Results for crystals that contain scandium: density, mean nearest-neighbour distance and formation energy

Listed below are 7 crystals that contain scandium with their density, mean nearest-neighbour distance and formation energy. All values were calculated with PET-OMat-S, using UPET.

```
crystal,structure,density (g/cm³),mean nearest-neighbour distance (Å),formation energy (eV/atom)
ScInN2,P4/nmm,6.3,2.2521,-0.825
Sc2GaInN4,P2/m,6.0,2.2367,-0.868
Sc4AlInN6,Pm,5.0,2.2062,-1.404
Sc2GeSe4,I-4m2,4.7,2.6904,-1.187
Sc6Al3InN10,Amm2,4.6,2.1343,-1.407
Sc7GaN8,C2/m,4.5,2.2340,-1.712
Li3Sc,Cu3Au type,1.3,3.1101,0.249
```

- Li3Sc has the largest mean nearest-neighbour distance in the table, at 3.1101 Å, and Sc6Al3InN10 the smallest, at 2.1343 Å.
- As a rule, though with exceptions, a crystal with a higher formation energy here also has a larger mean nearest-neighbour distance.
- ScInN2 goes against this. Its formation energy is higher than that of Sc2GeSe4 (−0.825 eV/atom against −1.187 eV/atom), yet its mean nearest-neighbour distance is smaller (2.2521 Å against 2.6904 Å).